Calculated Fermi velocity and density of states near the Fermi level of crystals of the CsCl type

I've put the Fermi velocity and density of states near the Fermi level of 11 crystals of the CsCl type into the table below. The figures come from RPBE calculations run in Elk. These calculations start from structures relaxed earlier with PBEsol. The mean atomic mass isn't a calculated result, of course: it follows directly from the formula.

```
crystal  mean Fermi velocity (×10⁵ m/s)  DOS within 0.2 eV of the Fermi level (states/eV per atom)  mean atomic mass (u)
LiPd                               7.65                                                      0.325                    57
ZnAg                              14.16                                                      0.240                    87
ZrNi                               4.42                                                      1.126                    75
TiNb                               3.96                                                      1.917                    70
NbRu                               3.46                                                      1.530                    97
GaNi                               7.01                                                      0.426                    64
LiHg                              11.83                                                      0.298                   104
LiIn                              12.39                                                      0.291                    61
LiNb                               4.91                                                      0.636                    50
NbW                                8.36                                                      0.571                   138
MnAg                               5.82                                                      0.603                    81
```

The Fermi velocity is highest for ZnAg, at 14.16 ×10⁵ m/s, and lowest for NbRu, at 3.46 ×10⁵ m/s. The table suggests that the density of states near the Fermi level tends to be lower in crystals whose Fermi velocity is higher, at least as a rule. TiNb goes against this: its Fermi velocity is higher than that of NbRu (3.96 ×10⁵ m/s against 3.46 ×10⁵ m/s), yet its density of states near the Fermi level is higher (1.917 states/eV per atom against 1.530 states/eV per atom). The 4 crystals that contain niobium have a mean Fermi velocity of 5.17 ×10⁵ m/s, compared with 9.04 ×10⁵ m/s for the rest.